Computed band gap and mean nearest-neighbour distance for a set of crystals that contain calcium

For each of the 10 crystals that contain calcium below, the band gap and mean nearest-neighbour distance were calculated with SOGGA, using VASP.

| crystal | structure | band gap (eV) | mean nearest-neighbour distance (Å) |
|---|---|---|---|
| CaCuBi | P6_3mc | 0.00 | 2.8144 |
| Ca3Zr2HfN6 | C2/m | 0.33 | 2.2833 |
| CaMgGaAgSe4 | I-4 | 1.36 | 2.5075 |
| CaCuBi | half-Heusler | 0.00 | 2.8396 |
| CaCuBi | P6_3/mmc | 0.00 | 2.8398 |
| SrCaTi2O6 | P4/mmm | 1.83 | 2.0845 |
| CaCu2GeSe4 | I-42m | 0.65 | 2.4405 |
| Ca3ZrHf2N6 | C2/m | 0.35 | 2.2781 |
| CaCuBi | Pnma | 0.00 | 2.8329 |
| Ba2Ca2BiPS | I4mm | 0.26 | 2.9273 |

The 5 crystals that contain bismuth have a mean band gap of 0.05 eV. For the remainder the mean is 0.90 eV. Crystals with a larger band gap generally have a smaller mean nearest-neighbour distance, though not without exception. Ba2Ca2BiPS does not follow this pattern: its band gap is larger than that of CaCuBi (P6_3mc) (0.26 eV against 0.00 eV), yet its mean nearest-neighbour distance is larger (2.9273 Å against 2.8144 Å).